Calculations with HSE06 in VASP gave the maximum atomic spin moments of the 11 crystals of space group P3m1 in this table. A separate method, PBEsol, was used to relax the structures first. The mean atomic mass needs no calculation of the crystal. The formula gives it.

```json
[
  {"crystal": "MgMnO2", "max. spin moment of an atom (μB)": 4.52, "mean atomic mass (u)": 27.81},
  {"crystal": "TiNbCrN3", "max. spin moment of an atom (μB)": 2.70, "mean atomic mass (u)": 39.13},
  {"crystal": "Cr2SeS", "max. spin moment of an atom (μB)": 3.82, "mean atomic mass (u)": 53.76},
  {"crystal": "GdInO3", "max. spin moment of an atom (μB)": 6.84, "mean atomic mass (u)": 64.01},
  {"crystal": "LaGdO3", "max. spin moment of an atom (μB)": 6.85, "mean atomic mass (u)": 68.83},
  {"crystal": "ZrHfVSe6", "max. spin moment of an atom (μB)": 2.03, "mean atomic mass (u)": 88.28},
  {"crystal": "MnBiSeS", "max. spin moment of an atom (μB)": 3.95, "mean atomic mass (u)": 93.74},
  {"crystal": "Mn5HgTe4Se2", "max. spin moment of an atom (μB)": 4.54, "mean atomic mass (u)": 95.30},
  {"crystal": "MnCd3As2I2", "max. spin moment of an atom (μB)": 4.46, "mean atomic mass (u)": 99.48},
  {"crystal": "MnPb2TeSe2", "max. spin moment of an atom (μB)": 4.47, "mean atomic mass (u)": 125.81},
  {"crystal": "MnFePb4Te2Se4", "max. spin moment of an atom (μB)": 4.47, "mean atomic mass (u)": 125.89}
]
```

At 6.85 μB, the maximum atomic spin moment of LaGdO3 is the largest. At 2.03 μB, that of ZrHfVSe6 is the smallest. The mean atomic mass gives no clear guide to the maximum atomic spin moment here. Averaged over the 3 crystals that contain oxygen, the maximum atomic spin moment is 6.07 μB, against 3.80 μB for the others.